Degree of spin polarisation near the Fermi level, Fermi velocity and net spin moment per atom of crystals that contain copper

The table lists the degree of spin polarisation near the Fermi level, Fermi velocity and net spin moment per atom of 9 crystals that contain copper. All values were calculated with TPSS in VASP. Structures were relaxed beforehand with PBEsol.

```
crystal            degree of spin polarisation (%)  mean Fermi velocity (×10⁵ m/s)  net moment per atom (μB)
VCuSeS (Pmm2)                                99.93                             2.8                       0.5
VCuTeSe (Pmm2)                               99.86                             3.1                       0.5
Co2NiCu (I4/mmm)                             70.64                             2.8                       1.0
Ni2Cu (I4/mmm)                               69.94                             2.5                       0.3
VCuSeO (Pmm2)                                65.43                             2.9                       0.4
CoCu (WC type)                               56.50                             4.0                       0.8
CoCu2 (CdI2 type)                            49.38                             4.6                       0.5
Fe2CoCu (Cmmm)                               42.88                             3.3                       1.6
MnCu3 (Cmmm)                                 35.65                             4.5                       0.9
```

Sorting by Fermi velocity roughly sorts by degree of spin polarisation near the Fermi level in the opposite direction. The match is not exact. VCuTeSe and Ni2Cu do not fit the tendency. The Fermi velocity is 3.1 ×10⁵ m/s for VCuTeSe and 2.5 ×10⁵ m/s for Ni2Cu. The degree of spin polarisation near the Fermi level is 99.86 % for VCuTeSe and 69.94 % for Ni2Cu, so the degree of spin polarisation near the Fermi level of VCuTeSe is higher. The Fermi velocity is highest for CoCu2, with 4.6 ×10⁵ m/s. It is lowest for Ni2Cu, with 2.5 ×10⁵ m/s.